**Computed distance to the site's neighbours and change in volume per atom for bromine-doped crystals**

Below are 7 bromine-doped crystals with their distance to the site's neighbours and change in volume per atom. We computed them with PBE+D3(BJ), using VASP 6.6.1.

| crystal | crystal structure | defect | mean distance to neighbours (Å) | change in volume (%) |
|---|---|---|---|---|
| HfTeSe | P3m1 | Br-doped, cell of 27 atoms | 2.7965 | 0.6 |
| In4Se3S | P3m1 | Br-doped, cell of 32 atoms | 2.8892 | 1.6 |
| Ta2CuS4 | P3m1 | Br-doped, cell of 28 atoms | 2.6428 | 0.9 |
| HfReSe2S2 | P-6m2 | Br-doped, cell of 24 atoms | 2.7195 | 1.8 |
| BiSb3Te3Se3 | R3m | Br-doped, cell of 30 atoms | 3.1393 | 1.3 |
| BiSbTe2S | R3m | Br-doped, cell of 35 atoms | 3.1358 | 1.5 |
| ZrTiS4 | P-3m1 | Br-doped, cell of 24 atoms | 2.7464 | 1.0 |

We see no clear link between the change in volume per atom and the distance to the site's neighbours here.